Exercise: effective electron mass and minimum direct gap for a set of crystals that contain boron

The effective electron mass and minimum direct gap of 6 crystals that contain boron appear in the table that follows. They come from calculations with LDA, carried out in SIESTA 5.4.2. It should be borne in mind that the atomic positions and cell shapes come from a prior relaxation with r2SCAN+rVV10. The mean atomic mass is not a result of the calculations. It follows directly from the chemical formula.

\begin{tabular}{lrrrr}
\hline
crystal & structure & electron mass (mₑ) & minimum direct gap (eV) & mean atomic mass (u) \\
\hline
GaBN2 & Aem2 & 0.67 & 3.38 & 27.1 \\
GaBN2 & Pmma & 0.55 & 2.53 & 27.1 \\
B2O3 & R-3c & 0.65 & 4.72 & 13.9 \\
AlBN2 & Aem2 & 0.53 & 3.21 & 16.5 \\
Al3B4N7 & Cm & 0.59 & 3.32 & 15.9 \\
AlBN2 & Pmma & 0.58 & 2.84 & 16.5 \\
\hline
\end{tabular}

No crystal in the table exceeds the effective electron mass of GaBN2 (Aem2), which is 0.67 mₑ, and none falls below that of AlBN2 (Aem2), which is 0.53 mₑ. The minimum direct gap and the effective electron mass broadly rise together: the crystals with a larger minimum direct gap are, for the most part, those with a larger effective electron mass. Compare B2O3 with GaBN2 (Aem2). The minimum direct gap of B2O3 is larger (4.72 eV against 3.38 eV), while its effective electron mass is smaller (0.65 mₑ against 0.67 mₑ). If we group together the 3 crystals that contain aluminium, their effective electron masses average 0.57 mₑ. The other crystals average 0.62 mₑ.